The density, volume per atom and product of resistivity and mean free path of elemental crystals

We have now completed PBE calculations in Quantum ESPRESSO 7.5 for 14 elemental crystals, and the table below gives the resulting density, volume per atom and product of resistivity and mean free path for each of them.

```
crystal  structure  density (g/cm³)  volume per atom (Å³)  resistivity × mean free path (×10⁻¹⁶ Ω m²)
Ir             fcc           22.021                 14.49                                         3.7
Pd             fcc           11.488                 15.38                                         4.3
Al        I4_1/amd            2.343                 19.12                                         4.8
Zr             fcc            6.519                 23.24                                         5.9
Co             hcp            8.990                 10.89                                         6.2
Hf             fcc           13.146                 22.55                                         6.3
Sn             fcc            7.018                 28.09                                         6.8
In          I4/mmm            6.929                 27.52                                         7.5
Pb             bcc           10.788                 31.89                                         7.8
Sc             hcp            3.038                 24.57                                         9.0
Mg             hcp            1.764                 22.88                                         9.3
Y              fcc            4.552                 32.43                                        10.7
La        P6_3/mmc            6.169                 37.39                                        11.4
Zr             hcp            6.463                 23.44                                        13.8
```

Looking across the table, the product of resistivity and mean free path and the volume per atom mostly move together, so that a larger product of resistivity and mean free path usually comes with a larger volume per atom. This tendency does not hold everywhere. Mg has a larger product of resistivity and mean free path than Sn (9.3 ×10⁻¹⁶ Ω m² against 6.8 ×10⁻¹⁶ Ω m²), yet its volume per atom of 22.88 Å³ is smaller than the 28.09 Å³ of Sn.